The table below gives the calculated shear modulus and longitudinal speed of sound of 12 crystals of space group P2/m, obtained with PET-OMat-S in UPET.

```
crystal       shear modulus (GPa)  longitudinal speed of sound (km/s)
Sc7GaN8                     132.0                                9.02
Y2ScInN4                    100.5                                7.03
Hf3NbO8                      89.4                                6.27
ZrHf2MoN4                   118.8                                6.20
TiTaAl4                      72.6                                6.10
Al2NiCu                      51.0                                5.95
Co5Cu                        82.6                                5.68
ZnCo3F8                      35.5                                5.67
Fe2CoNi                      63.9                                5.63
TaNb4Ru5                     79.5                                5.54
HfW2N3                       67.9                                4.92
Ba2Mg3Zr2Co2                 19.9                                3.68
```

On the whole, the shear modulus is higher where the longitudinal speed of sound is higher. One exception is Al2NiCu, whose longitudinal speed of sound of 5.95 km/s is higher than the 5.54 km/s of TaNb4Ru5, whilst its shear modulus, 51.0 GPa, is lower than 79.5 GPa. A second case of this kind involves ZnCo3F8 and HfW2N3: with a longitudinal speed of sound of 5.67 km/s against 4.92 km/s, ZnCo3F8 has the higher longitudinal speed of sound of the two, but a shear modulus of 35.5 GPa, which is lower than the 67.9 GPa found for HfW2N3. Splitting the table, the 4 crystals that contain nitrogen give a mean shear modulus of 104.8 GPa, the remainder 61.8 GPa. At the top end, Sc7GaN8 reaches a shear modulus of 132.0 GPa, and at the bottom end Ba2Mg3Zr2Co2 has 19.9 GPa. Although their longitudinal speeds of sound are close, at 6.20 km/s for ZrHf2MoN4 and 6.10 km/s for TiTaAl4, the shear moduli differ clearly: 118.8 GPa against 72.6 GPa.

Whether each of these crystals can actually be made is not something these calculations show. Some exist only on paper.